### Table of lattice parameter a and maximum zone-centre phonon frequency without LO shift for crystals of space group P-4m2 that contain phosphorus

This table holds calculated lattice parameter a and maximum zone-centre phonon frequency without LO shift for 16 crystals of space group P-4m2 that contain phosphorus. The method is PBE, and the program is the unnamed code.

| crystal | a (Å) | max. phonon at Γ, no LO shift (cm⁻¹) |
|---|---|---|
| B2PN | 2.9069 | 895 |
| InBAsP | 3.6981 | 593 |
| Al2PN | 3.5025 | 508 |
| Ga2PN | 3.5664 | 477 |
| Al2GaInP4 | 3.9697 | 443 |
| GaAlP2 | 3.8969 | 423 |
| In2PN | 3.8956 | 416 |
| Li2MnCoP2 | 3.7041 | 412 |
| Ga2AsP | 3.9791 | 347 |
| GaInP2 | 4.0429 | 326 |
| ZnSnP2 | 4.0429 | 318 |
| In2AsP | 4.2963 | 279 |
| Mg2PbP2 | 3.7735 | 255 |
| Cd2PbP2 | 3.9015 | 206 |
| Hg2PbP2 | 3.9153 | 183 |
| Sn2PbP2 | 3.9983 | 181 |

Crystals with a higher maximum zone-centre phonon frequency without LO shift mostly have a smaller lattice parameter a. Al2GaInP4 and Mg2PbP2 go against this. Al2GaInP4 has the higher maximum zone-centre phonon frequency without LO shift, 443 cm⁻¹ to 255 cm⁻¹, while its lattice parameter a of 3.9697 Å is larger than the 3.7735 Å of Mg2PbP2. The lattice parameter a ranges from 2.9069 Å for B2PN up to 4.2963 Å for In2AsP. If we group by whether the crystals contain nitrogen, the 4 that do average 3.4678 Å in lattice parameter a, and the others 3.9349 Å.